We calculated the bulk modulus, minimum optical phonon frequency and maximum zone-centre phonon frequency without LO shift of 10 crystals of space group P-3m1 at the SevenNet-l3i5 level with SevenNet 0.13.0. The values are listed in the table below.

| crystal | bulk modulus (GPa) | min. optical phonon at Γ (cm⁻¹) | max. phonon at Γ, no LO shift (cm⁻¹) |
|---|---|---|---|
| MgCu2SiO4 | 164.6 | 59.5 | 762 |
| Ti3Mo3Si2C4 | 195.3 | 53.0 | 682 |
| Ni5CuSn6 | 108.2 | 48.5 | 257 |
| Cu3AuSn4 | 73.8 | 47.4 | 190 |
| KTlI2 | 13.2 | 32.4 | 100 |
| In3CuAu2 | 67.4 | 25.1 | 190 |
| CuAu2Ge3 | 84.4 | 21.5 | 202 |
| CdSn2S3 | 61.6 | -26.5 | 246 |
| Ba2SrSn3O9 | 140.1 | -91.0 | 709 |
| Nb7CrN8 | 262.9 | -230.6 | 649 |

Crystals with a higher bulk modulus generally also have a higher maximum zone-centre phonon frequency without LO shift, although the trend is not without exceptions. Cu3AuSn4 and CdSn2S3 provide a counterexample. The bulk modulus of Cu3AuSn4 is higher (73.8 GPa against 61.6 GPa), but the maximum zone-centre phonon frequency without LO shift of Cu3AuSn4 is lower (190 cm⁻¹ against 246 cm⁻¹). Across the table, the bulk modulus is highest for Nb7CrN8 (262.9 GPa) and lowest for KTlI2 (13.2 GPa). Imaginary phonon frequencies are listed here as negative numbers. Their presence shows that the structure is not stable in the form considered.